## Results for crystals of space group P6_3/mmc that contain nitrogen: band gaps

Using FLEUR, the band gaps of 7 crystals of space group P6_3/mmc that contain nitrogen were calculated with WC. The results are tabulated below. The crystal structures had been relaxed beforehand with PBE. Unlike the other columns, the mean atomic mass follows from the formula alone.

| crystal | mean atomic mass (u) | band gap (eV) |
|---|---|---|
| GaN | 42 | 1.08 |
| ScTaN2 | 63 | 0.00 |
| ScN | 29 | 0.39 |
| AlN | 20 | 3.19 |
| YN | 51 | 0.66 |
| MoN | 55 | 0.00 |
| NbN | 53 | 0.00 |

In general, the band gap is smaller where the mean atomic mass is higher. One exception is given by GaN and ScN, with values of mean atomic mass of 42 u and 29 u and values of band gap of 1.08 eV and 0.39 eV. Here the crystal with the higher mean atomic mass, GaN, has the larger band gap.